For 6 crystals of space group R-3m, the degree of spin polarisation near the Fermi level and mean nearest-neighbour distance given below were calculated with PBEsol in VASP 6.6.1. Unlike the other columns, the mean atomic mass comes from the formula, not from the calculations.

```
crystal	degree of spin polarisation (%)	mean atomic mass (u)	mean nearest-neighbour distance (Å)
VCr4N5	45.06	33	2.0253
TaCrC2	31.95	64	2.1155
Cr2SbCl	72.55	65	2.7136
FeNi2Au	63.41	93	2.4876
Co3Au3Sn2	55.41	126	2.5678
CoCuW4	5.37	143	2.4259
```

Crystals with a larger mean nearest-neighbour distance tend to have a higher degree of spin polarisation near the Fermi level as well. CoCuW4 is an exception: its mean nearest-neighbour distance is larger than that of VCr4N5 (2.4259 Å against 2.0253 Å), yet its degree of spin polarisation near the Fermi level is lower (5.37 % against 45.06 %). Among these crystals, the mean nearest-neighbour distance is largest for Cr2SbCl (2.7136 Å) and smallest for VCr4N5 (2.0253 Å).